Crystals that contain sulfur and their computed minimum direct gap and Debye temperature

Calculations with PBEsol in GPAW 26.7.0 supply the minimum direct gap and Debye temperature of 8 crystals that contain sulfur, and the table collects the results.

```
crystal     structure  minimum direct gap (eV)  elastic Debye temperature (K)
BaLi2S2         P-3m1                     2.93                         340.10
Zn3TeS2         I-4m2                     1.14                         293.22
BeHgS2            R3m                     0.85                         273.19
Ga4SeC2S          I-4                     1.41                         443.31
Cd4Se3S         P-43m                     0.58                         192.60
Cd2SeS            R3m                     0.60                         199.74
Ba2SrSO6        Fm-3m                     3.59                         460.83
Cd5TeSe2S2       Imm2                     0.25                         192.14
```

Of all the crystals in the table, Ba2SrSO6 has the largest minimum direct gap, at 3.59 eV, whereas Cd5TeSe2S2 has the smallest minimum direct gap, at 0.25 eV. Crystals with a larger minimum direct gap tend to have a higher Debye temperature as well, although this is a tendency rather than a strict rule. Compare BaLi2S2 with Ga4SeC2S: BaLi2S2 has the larger minimum direct gap, 2.93 eV against 1.41 eV, while its Debye temperature of 340.10 K is lower than the 443.31 K of Ga4SeC2S. Grouping the table in two, the 3 crystals that contain cadmium reach a mean minimum direct gap of 0.48 eV, and the other crystals one of 1.98 eV.